## Sheets that contain sulfur, calculated layer spacing and density of states near the Fermi level

SIESTA 5.4.2 calculations with vdW-DF-cx gave the layer spacing and density of states near the Fermi level of the 7 sheets that contain sulfur set out in the table.

```
crystal,form,layer spacing (Å),DOS within 0.2 eV of the Fermi level (states/eV per atom)
Al2CuS4,2 layers,11.977,0.3
SnTeS,2 layers,6.510,0.4
TaWTe2S2,2 layers,6.336,0.7
TiS2,"turned 180°, S over S",6.256,0.1
VWMoS6,2 layers,5.907,0.4
Nb2PdS6,2 layers,5.757,0.2
VSnS4,2 layers,5.523,0.4
```

Of the crystals listed, Al2CuS4 has the largest layer spacing, at 11.977 Å, whilst VSnS4 has the smallest, at 5.523 Å. In this table there is no clear relation between density of states near the Fermi level and layer spacing.